Calculated density, elastic constant C33 and transverse speed of sound of crystals of two elements

Using VASP 6.6.1 at the PBEsol level, we calculated the density, elastic constant C33 and transverse speed of sound of 12 crystals of two elements. The table summarizes the results.

```
crystal,structure,density (g/cm³),C33 (GPa),transverse speed of sound (km/s)
ZrS2,I-42d,2.95,23,1.29
RbO,P6_3/mmc,4.11,26,1.71
Tl2Te5,I4/m,7.39,44,1.21
BeF2,P3_121,2.31,52,3.04
Si5Ge3,P-4m2,3.55,142,4.06
Si3Sn,R-3m,3.62,143,3.49
Si7Ge,P3m1,2.75,206,4.65
Ti3Al,P6_3/mmc,4.40,243,3.70
Al3Ni2,P-3m1,4.88,299,4.35
NbAs2,I4/mmm,8.23,309,3.48
LiPt5,P6/mmm,15.79,428,2.22
RuMo,WC type,11.43,577,3.38
```

The elastic constant C33 spans from 23 GPa for ZrS2 to 577 GPa for RuMo. Crystals with a higher elastic constant C33 tend to have a higher density as well. Si7Ge departs from this trend: its elastic constant C33 of 206 GPa exceeds the 26 GPa of RbO, yet its density of 2.75 g/cm³ is lower than the 4.11 g/cm³ of RbO. Likewise, Si3Sn combines a higher elastic constant C33 than Tl2Te5 (143 GPa vs. 44 GPa) with a lower density (3.62 g/cm³ vs. 7.39 g/cm³).